**Density of states near the Fermi level and formation energy for a set of crystals of space group Cm that contain carbon**

The following table collects the calculated density of states near the Fermi level and formation energy of 9 crystals of space group Cm that contain carbon. The calculations were carried out in CP2K at the PBE level. No calculation enters the mean atomic mass, which is given by the formula of each crystal.

\begin{tabular}{lrrr}
\hline
crystal & mean atomic mass (u) & DOS within 0.2 eV of the Fermi level (states/eV per atom) & formation energy (eV/atom) \\
\hline
TaNbCN & 75.0 & 0.518 & -0.78 \\
VW3CN3 & 82.1 & 0.421 & -0.33 \\
Ta2NbMoC4 & 74.8 & 0.293 & -0.50 \\
SiSnC8 & 24.3 & 0.051 & 0.80 \\
NbSi3Ge2C2 & 43.3 & 0.187 & 0.04 \\
GeC & 42.3 & 0.155 & 0.67 \\
Sn7C & 105.4 & 0.289 & 0.45 \\
HfSi3Ge2C2 & 54.0 & 0.140 & 0.04 \\
Bi2SeC & 127.2 & 0.113 & 0.63 \\
\hline
\end{tabular}

Crystals with a higher density of states near the Fermi level tend to have a lower formation energy. Of Sn7C and HfSi3Ge2C2, it is Sn7C that has the higher density of states near the Fermi level (0.289 states/eV per atom, against 0.140 states/eV per atom for HfSi3Ge2C2). Its formation energy, however, is higher: 0.45 eV/atom against 0.04 eV/atom. With almost equal density of states near the Fermi level, at 0.293 states/eV per atom for Ta2NbMoC4 and 0.289 states/eV per atom for Sn7C, the two crystals differ distinctly in formation energy, at -0.50 eV/atom and 0.45 eV/atom respectively.